## Computed surface energy, work function and density of states near the Fermi level of films with (100) faces

The table lists the surface energy, work function and density of states near the Fermi level of 7 films with (100) faces, calculated with PBE in GPAW.

```
crystal          crystal structure    film  surface energy (J/m²)  work function (eV)  DOS within 0.2 eV of the Fermi level (states/eV per atom)
Pt3W(100)                   I4/mmm   5.9 Å                   2.54               5.280                                                      0.978
KZn2Ga2(100)                P4/nmm   4.4 Å                   0.41               2.863                                                      0.432
IrMo(100)                     Pmma   8.9 Å                   2.51               4.822                                                      0.869
Ag(100)                       C2/m   7.3 Å                   0.90               4.226                                                      0.323
TiNiSi(100)                   Pnma  12.3 Å                   2.65               4.692                                                      0.601
GaIn5Pt3(100)                I-4m2   4.5 Å                   0.76               4.297                                                      0.615
Ti2Ni2SiGe(100)             Pmn2_1   5.6 Å                   2.33               4.504                                                      1.288
```

The density of states near the Fermi level and the work function mostly increase together across the table. Compare Ti2Ni2SiGe(100) and IrMo(100). The density of states near the Fermi level of Ti2Ni2SiGe(100) is higher, 1.288 states/eV per atom against 0.869 states/eV per atom, yet its work function of 4.504 eV is smaller than the 4.822 eV of IrMo(100).